# Change in volume per atom, distance to the site's neighbours and substitution energy of vanadium-doped crystals, calculated values

The following table reports calculated change in volume per atom, distance to the site's neighbours and substitution energy for 21 vanadium-doped crystals. The calculations were made with PET-MAD-S 1.6, and UPET 0.3.1 was used throughout.

```
crystal     crystal structure                                                            defect  change in volume (%)  mean distance to neighbours (Å)  substitution energy (eV)
ZrTiN2                   R-3m                                         V-doped, cell of 28 atoms                  -0.6                             2.16                       1.7
W2MoSi6                  C222                                         V-doped, cell of 36 atoms                  -0.5                             2.58                      -0.2
W4Mo                     R-3m                                         V-doped, cell of 35 atoms                  -0.4                             2.73                      -0.4
ZrHf3C4                  Pmmm                                         V-doped, cell of 32 atoms                  -2.1                             2.23                       1.6
Sc4InN3              P6_3/mmc                                         V-doped, cell of 48 atoms                  -1.1                             2.03                       1.9
W2Si3Ge                  Cmmm                                         V-doped, cell of 24 atoms                  -0.9                             2.57                      -0.4
TaP                    I4_1md                                         V-doped, cell of 36 atoms                  -0.7                             2.47                       0.3
HfC                 rock salt                                         V-doped, cell of 32 atoms                  -1.8                             2.23                       1.7
WSiGe                    I4mm                                         V-doped, cell of 27 atoms                  -0.6                             2.63                      -0.5
TaN                   WC type                                         V-doped, cell of 36 atoms                  -1.0                             2.21                      -0.2
WSi4C5                    R3m                                         V-doped, cell of 40 atoms                  -0.3                             2.00                      -1.1
HfTi2TaSi8                 Pm                                         V-doped, cell of 24 atoms                  -1.1                             2.65                       0.9
ReO3                ReO3 type                                         V-doped, cell of 32 atoms                  -0.9                             1.88                      -1.7
TaSiC2                   P3m1                                         V-doped, cell of 36 atoms                   0.3                             2.01                      -0.3
ReMoO6                   P4mm                                         V-doped, cell of 32 atoms                   0.0                             1.90                      -0.8
WSi2                   I4/mmm  V-doped, +2% biaxial strain in the (001) plane, cell of 27 atoms                  -0.5                             2.60                      -0.3
TaWMoN3                  P3m1                                         V-doped, cell of 24 atoms                  -1.2                             2.15                      -2.7
ZrHfTiN3                 P3m1                                         V-doped, cell of 24 atoms                  -2.1                             2.19                       1.7
NbB2                   P6/mmm                                         V-doped, cell of 54 atoms                  -0.9                             2.41                       0.2
Ru                        hcp                                         V-doped, cell of 36 atoms                  -0.1                             2.67                      -0.8
HfTa2C3                  Immm                                         V-doped, cell of 30 atoms                  -1.2                             2.20                       0.5
```

The largest distance to the site's neighbours in the table belongs to V-doped W4Mo (2.73 Å). The smallest is that of V-doped ReO3 (1.88 Å). The substitution energy and the distance to the site's neighbours do not appear to be related in any systematic way here. Each defect is taken to be neutral. In computing its energy, atoms are exchanged with the pure elements.